Calculated volume per atom, formation energy and maximum zone-centre phonon frequency without LO shift of crystals of space group P4mm

All entries in the table come from MACE-MPA-0 calculations in MACE 0.3.16 and give the volume per atom, formation energy and maximum zone-centre phonon frequency without LO shift of 16 crystals of space group P4mm.

```
crystal       volume per atom (Å³)  formation energy (eV/atom)  max. phonon at Γ, no LO shift (cm⁻¹)
FeCoNiPt                      12.8                       0.002                                 216.5
Ca2ZrHfO6                     14.5                      -3.375                                 781.6
KNbSO2                        19.5                      -2.037                                 474.3
TaSbP2O10                     15.4                      -1.653                                1147.3
Mn2FeNi4Pt                    12.1                      -0.070                                 233.9
Ni3Ag3Sb2                     16.5                       0.037                                 179.8
Mn3Al5CdCu3                   13.6                      -0.185                                 300.5
Al3Ni2Cu                      12.6                      -0.420                                 376.7
ScFeBC                        10.8                      -0.283                                1049.0
HfSnO3                        14.7                      -2.669                                 542.1
PdPtRu3Si5                    13.4                      -0.473                                 400.2
Ti2Al3Co                      14.8                      -0.328                                 372.6
LaYSb2Te2                     30.2                      -1.201                                 131.1
CdCu2SnO4                     15.4                      -0.793                                 488.1
Ga2Fe3Co3Rh2                  12.6                      -0.246                                 244.4
Ti2SnPbO6                     14.6                      -2.479                                 800.9
```

Across the table, a higher maximum zone-centre phonon frequency without LO shift generally occurs with a lower formation energy. Mn3Al5CdCu3 runs against this trend: its maximum zone-centre phonon frequency without LO shift is higher than that of LaYSb2Te2 (300.5 cm⁻¹ against 131.1 cm⁻¹), yet its formation energy is higher (-0.185 eV/atom against -1.201 eV/atom). ScFeBC and KNbSO2 likewise deviate from the trend. With 1049.0 cm⁻¹, the maximum zone-centre phonon frequency without LO shift of ScFeBC is higher than the 474.3 cm⁻¹ of KNbSO2, but the formation energy of ScFeBC is higher: -0.283 eV/atom against -2.037 eV/atom.